# A table of surface energy, band gap and mean nearest-neighbour distance for films that contain fluorine

For 8 films that contain fluorine, we calculate the surface energy, band gap and mean nearest-neighbour distance with PBEsol, running the calculations in VASP, and collect the results in the table below.

```
crystal,crystal structure,film,surface energy (J/m²),band gap (eV),mean nearest-neighbour distance (Å)
YF3(10-10),P-3m1,17.0 Å,0.382,7.2,2.22
Li2ZrF6(10-10),P-31m,4.3 Å,0.294,6.8,1.94
KNaF2(11-20),R-3m,8.7 Å,0.446,4.8,2.34
Rb2NiF6(110),Fm-3m,5.9 Å,0.178,1.8,2.02
Cs2NiF6(110),Fm-3m,12.5 Å,0.162,1.4,2.07
Ag2F(11-20),CdI2 type,7.4 Å,0.799,0.0,2.41
TiOF(0001),R-3m,11.5 Å,0.239,0.0,2.09
BaAgF6(11-20),R-3m,7.5 Å,0.145,0.0,2.08
```

Crystals with a larger mean nearest-neighbour distance mostly have a higher surface energy as well. The trend does not hold for BaAgF6(11-20) and Li2ZrF6(10-10). The mean nearest-neighbour distance of BaAgF6(11-20) (2.08 Å) exceeds that of Li2ZrF6(10-10) (1.94 Å), while the surface energy of BaAgF6(11-20) (0.145 J/m²) is lower than the 0.294 J/m² of Li2ZrF6(10-10). Between BaAgF6(11-20), at 0.145 J/m², and Ag2F(11-20), at 0.799 J/m², lie the surface energies of all the other crystals.